Maximum atomic spin moment and band gap in a set of crystals that contain sodium

Here we look at 6 crystals that contain sodium. Their maximum atomic spin moment and band gap were calculated with revPBE in Quantum ESPRESSO and are given in the table. Before these calculations, the structures were relaxed with a different method, PBE. The mean atomic mass in the table is not a result of the calculations. It follows directly from the formula.

| crystal | mean atomic mass (u) | max. spin moment of an atom (μB) | band gap (eV) |
|---|---|---|---|
| Na4MnNiCl8 (P2/m) | 34.94 | 4.38 | 0.7 |
| Na2MnCl4 (Pbam) | 34.67 | 4.38 | 2.2 |
| NaCrSe2 (R-3m) | 58.23 | 2.92 | 0.8 |
| Na2NiCl4 (Pbam) | 35.21 | 1.52 | 1.1 |
| Na4IrO4 (I4/m) | 38.69 | 1.19 | 0.6 |
| Na4RuO4 (I4/m) | 28.56 | 0.96 | 0.2 |

The maximum atomic spin moment and the band gap mostly rise together here. The tendency does not hold everywhere. Compare Na4MnNiCl8 and Na2NiCl4: the maximum atomic spin moment is 4.38 μB for Na4MnNiCl8 and 1.52 μB for Na2NiCl4, while the band gap is 0.7 eV for Na4MnNiCl8 and 1.1 eV for Na2NiCl4, so the band gap of Na4MnNiCl8 is smaller. The mean maximum atomic spin moment is 3.43 μB for the 3 crystals that contain chlorine and 1.69 μB for those that do not.